This table gathers the mean nearest-neighbour distance and work function of 11 films with (100) faces, all computed at the PBEsol level with the unnamed plane-wave code.

| crystal | crystal structure | film | mean nearest-neighbour distance (Å) | work function (eV) |
|---|---|---|---|---|
| CaVO3(100) | Pnma | 5.3 Å | 1.900 | 2.8 |
| LiSc(100) | P4/nmm | 8.0 Å | 3.037 | 3.0 |
| Ba2MgAs2(100) | Cmc2_1 | 6.8 Å | 2.833 | 3.2 |
| ZrTiN(100) | Cmmm | 6.9 Å | 2.102 | 3.6 |
| CuAuSn8(100) | C222 | 6.4 Å | 2.627 | 4.1 |
| Ta2Mo2CN(100) | I-4m2 | 4.3 Å | 2.096 | 4.1 |
| HfGeTe(100) | P4/nmm | 5.8 Å | 2.811 | 4.4 |
| Ni2B(100) | I4/mcm | 9.8 Å | 2.029 | 4.5 |
| V8N(100) | P4_2/mnm | 4.3 Å | 2.140 | 4.6 |
| TaPd8(100) | I4/mmm | 8.2 Å | 2.677 | 4.9 |
| TiZnTe4(100) | P2/m | 17.7 Å | 2.713 | 5.1 |

In this table, the work function and the mean nearest-neighbour distance show no clear relation to each other. The largest mean nearest-neighbour distance in the table belongs to LiSc(100) (3.037 Å), the smallest to CaVO3(100) (1.900 Å).